# Calculated volume per atom, elastic constant C44 and elastic constant C12 of crystals of three elements

The table below lists the volume per atom, elastic constant C44 and elastic constant C12 of 8 crystals of three elements. All values were calculated with PET-OMAD-S in UPET 0.3.1.

| crystal | volume per atom (Å³) | C44 (GPa) | C12 (GPa) |
|---|---|---|---|
| ScBN2 (P4/mmm) | 9.120 | 148 | 20.47 |
| Hf2W3N5 (R-3m) | 10.526 | 174 | 298.49 |
| ScAl2N3 (P3m1) | 11.687 | 49 | 112.86 |
| HfPbO3 (cubic perovskite) | 13.876 | 68 | 87.68 |
| SrNiCl6 (R-3m) | 22.981 | 23 | 10.71 |
| Ge4SnPb (I-4m2) | 27.589 | 28 | 25.53 |
| HgPbTe2 (R-3m) | 30.001 | 12 | 39.15 |
| HgCdTe2 (P6_3mc) | 34.445 | 9 | 35.03 |

Across most of the table, the crystals with a higher elastic constant C44 are the ones with a smaller volume per atom. One exception is Hf2W3N5 compared with ScBN2: its elastic constant C44 is higher, 174 GPa against 148 GPa, but its volume per atom of 10.526 Å³ is larger than the 9.120 Å³ of ScBN2. At 174 GPa, the elastic constant C44 of Hf2W3N5 is the highest in this set, while HgCdTe2 has the lowest elastic constant C44, 9 GPa.